For 8 crystals that contain calcium, the Poisson's ratio, Fermi velocity, density and band gap were obtained from PBEsol calculations carried out in GPAW, and the results are compiled below.

```
crystal    structure  Poisson's ratio  mean Fermi velocity (×10⁵ m/s)  density (g/cm³)  band gap (eV)
CaTl3     Cu3Au type           0.3215                            9.05             10.1          0.000
Ca2LiGa      Heusler           0.2027                            3.34              2.6          0.000
Ca2LiIn      Heusler           0.2143                            3.49              3.0          0.000
CaLiAlAg       F-43m           0.3681                            4.69              3.9          0.000
CaSiGe           R3m           0.2037                            4.25              3.4          0.000
CaCdAu2      Heusler           0.3879                            9.52             11.1          0.000
Ca2LiTl      Heusler           0.2091                            3.45              4.4          0.000
CaCuO2        P4/mmm           0.2794                            6.70              4.9          0.000
```

With 0.3879, the Poisson's ratio of CaCdAu2 is the highest in the set. The lowest Poisson's ratio, 0.2027, is calculated for Ca2LiGa. A higher Poisson's ratio is generally accompanied by a higher Fermi velocity, although the trend is not strict. One counterexample is found in Ca2LiIn, whose Poisson's ratio is higher than that of CaSiGe (0.2143 against 0.2037) while its Fermi velocity is lower (3.49 ×10⁵ m/s against 4.25 ×10⁵ m/s). For the series Ca2LiGa 0.2027, Ca2LiIn 0.2143, Ca2LiTl 0.2091, obtained by moving one element down its group, the steps in Poisson's ratio do not all have the same sign.

Smaller band gaps than measured are usually obtained with PBEsol.